The table gives calculated values for 12 crystals of space group I-4m2. It shows the density and maximum zone-centre phonon frequency without LO shift. We used PET-OMAD-S in UPET for all of them.

```
crystal    density (g/cm³)  max. phonon at Γ, no LO shift (cm⁻¹)
Y2H2C                 2.99                                  1456
B3AsN2                4.62                                   931
AlB2SbP2              3.94                                   643
In2BP3                4.61                                   597
YSc2InN4              5.88                                   514
Al2InAs2N             4.82                                   438
KLiZnTe2              4.42                                   341
GaSb2AsP2             4.87                                   332
In2GeS4               4.84                                   308
Zn3TeS2               4.89                                   300
MgCd2Te3              5.15                                   257
SnAs2Te4              6.38                                   136
```

The density and the maximum zone-centre phonon frequency without LO shift tend to move in opposite directions. A crystal with a higher density usually has a lower maximum zone-centre phonon frequency without LO shift. Compare YSc2InN4 with In2GeS4. The density is higher for YSc2InN4 (5.88 g/cm³) than for In2GeS4 (4.84 g/cm³). But the maximum zone-centre phonon frequency without LO shift of YSc2InN4 (514 cm⁻¹) is higher than that of In2GeS4 (308 cm⁻¹). Of all the crystals, SnAs2Te4 has the highest density (6.38 g/cm³). Y2H2C has the lowest density (2.99 g/cm³).

These results say nothing about whether the crystals can be made. Some of them exist only on paper.